The table lists the mean nearest-neighbour distance and formation energy of 10 crystals of space group P-3m1, calculated with PBEsol in the unnamed plane-wave code.

```
crystal	mean nearest-neighbour distance (Å)	formation energy (eV/atom)
Ba2Ag2BiAs	3.00	-0.7109
Ag2AuBr3	2.83	-0.1927
IrMo	2.66	-0.0604
Ti2Ni	2.57	-0.0881
Co2Rh	2.46	0.0717
Ti3Nb3Al2C4	2.25	-0.7667
Sc5AlN6	2.19	-1.9153
HfAg2PbO4	2.09	-1.2500
Ba5Ta2Nb2O15	2.09	-3.0761
K2TiF6	2.08	-3.2765
```

A higher formation energy mostly goes with a larger mean nearest-neighbour distance. Co2Rh has a higher formation energy than Ba2Ag2BiAs (0.0717 eV/atom against −0.7109 eV/atom). Its mean nearest-neighbour distance, at 2.46 Å, is nevertheless smaller than the 3.00 Å of Ba2Ag2BiAs.